### Formation energy, density, Young's modulus and elastic constant C33 for a set of crystals of space group R3m

All the values in the table below come from calculations, not measurements: LDA in SIESTA was used to work out the formation energy, density, Young's modulus and elastic constant C33 of 10 crystals of space group R3m.

```
crystal,formation energy (eV/atom),density (g/cm³),Young's modulus (GPa),C33 (GPa)
Bi3Sb5,0.01,8.2,60.08,54
Na2Li2SeS,-1.26,2.4,41.94,54
GaInAs2,-0.25,5.5,86.64,130
Cd5Se4S,-0.55,5.6,44.17,93
SiSnC2,0.43,5.5,296.44,406
In4TeSe2S,-0.47,5.6,41.89,42
Hf2BrN2Cl,-2.35,8.3,72.79,52
Al2PN,-0.89,2.8,131.86,281
BiSbTe3,-0.17,7.4,69.59,61
Al4TeSe2S,-0.65,3.6,47.70,38
```

As a rule, crystals with a higher elastic constant C33 also have a higher Young's modulus, though there are exceptions. Not every pair follows this. The Young's modulus of Cd5Se4S (44.17 GPa) is lower than that of Hf2BrN2Cl (72.79 GPa), even though Cd5Se4S has a higher elastic constant C33, 93 GPa against 52 GPa.

Na2Li2SeS and Al4TeSe2S form another exception: Na2Li2SeS has the higher elastic constant C33 (54 GPa against 38 GPa), yet its Young's modulus of 41.94 GPa is lower than that of Al4TeSe2S, which is 47.70 GPa. Of the crystals in the table, SiSnC2 has the highest Young's modulus, at 296.44 GPa, and In4TeSe2S has the lowest, at 41.89 GPa. Splitting the table in two is useful here: the 4 crystals that contain selenium average 43.92 GPa in Young's modulus, and the others average 119.57 GPa.